## Table of work function, surface energy and maximum atomic spin moment for films that contain manganese

The table lists 7 films that contain manganese with their work function, surface energy and maximum atomic spin moment. We calculate all values with PBEsol in VASP.

```
crystal,crystal structure,film,work function (eV),surface energy (J/m²),max. spin moment of an atom (μB)
Mn3AuPd2(010),Cmmm,6.0 Å,4.51,1.7,4.1
MnRh2Sn(110),Heusler,6.6 Å,4.59,1.7,3.9
MnFeTe2(10-10),P-3m1,14.1 Å,4.65,0.8,3.6
Mn2Fe3(001),C2/m,13.3 Å,4.08,3.0,3.4
CaMn2Ge2(100),I4/mmm,5.9 Å,3.83,1.6,2.9
MgMnGe(100),P4/nmm,5.7 Å,4.12,1.5,2.8
Mg2MnB6(001),C2/m,18.4 Å,3.70,2.0,2.5
```

The maximum atomic spin moment of Mn3AuPd2(010) is 4.1 μB. This is the largest value here. The smallest value belongs to Mg2MnB6(001), at 2.5 μB. The maximum atomic spin moment and the work function tend to rise together. A larger maximum atomic spin moment usually goes with a larger work function. An exception is Mn3AuPd2(010) against MnFeTe2(10-10). Its maximum atomic spin moment is larger (4.1 μB against 3.6 μB), yet its work function is smaller (4.51 eV against 4.65 eV).